Computed minimum direct gaps for crystals that contain germanium

We calculate minimum direct gaps for 9 crystals that contain germanium with HSE06@PBE, running GPAW 26.7.0, and list the results below. We take structures that were relaxed beforehand with r2SCAN, not with the method of these calculations. Unlike the other columns, the mean atomic mass is read off the formula rather than computed.

| crystal | mean atomic mass (u) | minimum direct gap (eV) |
|---|---|---|
| Ge2Bi2Te5 (Cm) | 133.47 | 0.6 |
| Si3Ge (Pmn2_1) | 39.22 | 0.9 |
| CdGeP2 (I-42d) | 61.75 | 1.6 |
| Si4Ge5Sn (I-4) | 59.42 | 1.8 |
| Ge2O3 (P2_1/c) | 38.65 | 2.9 |
| Ge3SnO8 (C2/m) | 38.72 | 3.1 |
| MgGeN2 (R-3m) | 31.24 | 4.2 |
| SiGe3O8 (P2/m) | 31.16 | 4.2 |
| Ca2GeO4 (Pbam) | 30.97 | 4.7 |

The table shows the minimum direct gap mostly running against the mean atomic mass: higher mean atomic mass, smaller minimum direct gap. CdGeP2 and Si3Ge do not fit the tendency. With the higher mean atomic mass (61.75 u against 39.22 u), CdGeP2 still has the larger minimum direct gap (1.6 eV against 0.9 eV). The minimum direct gap spans from 0.6 eV for Ge2Bi2Te5 to 4.7 eV for Ca2GeO4. The 4 crystals that contain oxygen have a mean minimum direct gap of 3.7 eV. The others average 1.8 eV.